### Band gaps across a set of crystals of three elements

Calculated with HSE06+D3(BJ) in VASP 6.6.1, the band gaps of 9 crystals of three elements are collected in the table below. The crystal structures had been relaxed with PBEsol before these calculations. The column of mean atomic mass needs no calculation, since it follows from the formula.

```
crystal,mean atomic mass (u),band gap (eV)
RbAgI2 (P-3m1),112,3.385
LiAgS (P4/nmm),49,2.150
Mg3HgSe4 (Pm),74,2.181
In2CS (R3m),68,0.410
Sn3PbO8 (Immm),58,1.733
AlInO3 (R3c),38,4.134
SnPb3O8 (Immm),72,0.391
Na3AlP2 (Ibam),26,2.223
LiMgAs (P4/nmm),35,0.000
```

Among these crystals, AlInO3 has the largest band gap, at 4.134 eV, while LiMgAs has the smallest, at 0.000 eV. In this table, the mean atomic mass and the band gap show no clear relation.